We calculated the effective electron mass, band gap and effective hole mass for 6 crystals of space group I4/mmm that contain oxygen with GLLB-SC in GPAW 26.7.0, and the results are listed below. Keep in mind that the structures were first relaxed with PBEsol, and only then were the values calculated with another method. The mean atomic mass only depends on which atoms are in the formula, so it is not part of the calculated results.

| crystal | electron mass (mₑ) | mean atomic mass (u) | band gap (eV) | hole mass (mₑ) |
|---|---|---|---|---|
| Ba4As2O | 0.3 | 102.2 | 1.90 | 0.4 |
| Cs2HgO2 | 0.9 | 99.7 | 4.52 | 1.7 |
| Bi2SO2 | 0.2 | 96.4 | 2.01 | 0.8 |
| Ba2SnO4 | 0.5 | 65.3 | 5.21 | 1.8 |
| Ca4Sb2O | 0.3 | 60.0 | 2.09 | 0.3 |
| Mg2ZnO3 | 0.4 | 27.0 | 4.51 | 0.9 |

There is a tendency here: a larger effective electron mass usually goes along with a larger band gap. The trend is not followed by Ba4As2O and Bi2SO2. The effective electron mass of Ba4As2O is larger (0.3 mₑ, against 0.2 mₑ for Bi2SO2), while the band gap of Ba4As2O, at 1.90 eV, is smaller than the 2.01 eV of Bi2SO2. The largest effective electron mass belongs to Cs2HgO2 (0.9 mₑ), and the smallest to Bi2SO2 (0.2 mₑ).